**Calculated effective hole mass and effective electron mass across crystals that contain antimony**

Calculations with revPBE in GPAW 26.7.0 supply the effective hole mass and effective electron mass of 6 crystals that contain antimony, which the following table sets side by side. All calculations start from crystal structures that PBEsol has already relaxed. Unlike the other columns, the mean atomic mass needs no calculation beyond the formula itself.

```
crystal             hole mass (mₑ)  mean atomic mass (u)  electron mass (mₑ)
AlGaSbP (Pmm2)               0.173                 62.36               0.162
Ga6SbAsP4 (Pm)               0.181                 61.58               0.094
Al4Bi2SbAs (P-4m2)           0.093                 90.32               0.044
B6Sb2AsP3 (Pm)               0.264                 39.69               0.299
AlGaSbP (P222_1)             0.195                 62.36               0.125
AlGa2SbP2 (Imm2)             0.200                 58.36               0.174
```

The largest effective electron mass belongs to B6Sb2AsP3 (0.299 mₑ) and the smallest to Al4Bi2SbAs (0.044 mₑ). Where the effective hole mass is larger, the effective electron mass tends to be larger too. With an effective hole mass of 0.181 mₑ, Ga6SbAsP4 outranks AlGaSbP (Pmm2) at 0.173 mₑ. Its effective electron mass, however, comes out smaller: 0.094 mₑ for Ga6SbAsP4 against 0.162 mₑ for AlGaSbP (Pmm2).